# The densities of states near the Fermi level of crystals of space group P-62m that contain germanium, as calculated

The following table holds calculated values of the densities of states near the Fermi level for 7 crystals of space group P-62m that contain germanium. The calculations were done with PBE in CP2K. No calculation was needed for the mean atomic mass, since it follows from the formula.

```
crystal    DOS within 0.2 eV of the Fermi level (states/eV per atom)  mean atomic mass (u)
Pt6Si2Ge                                                       0.220                144.36
Pd2Ge                                                          0.233                 95.16
Pd6Si2Ge                                                       0.236                 85.26
Hf3Cu4Ge2                                                      0.339                103.88
Ni6Si2Ge                                                       0.429                 53.44
PdMoGe                                                         0.876                 91.67
Ru6Si2Ge                                                       0.898                 81.69
```

Of all crystals listed, Ru6Si2Ge has the highest density of states near the Fermi level, at 0.898 states/eV per atom, and Pt6Si2Ge the lowest, at 0.220 states/eV per atom. Where the density of states near the Fermi level is higher, the mean atomic mass is mostly lower. This does not hold for Hf3Cu4Ge2 and Pd2Ge. The density of states near the Fermi level of Hf3Cu4Ge2 is higher (0.339 states/eV per atom against 0.233 states/eV per atom), but its mean atomic mass is higher, at 103.88 u against 95.16 u. When one element is exchanged for heavier members of the same group, as in Ni6Si2Ge 0.429 states/eV per atom, Pd6Si2Ge 0.236 states/eV per atom, Pt6Si2Ge 0.220 states/eV per atom, the density of states near the Fermi level falls at each step.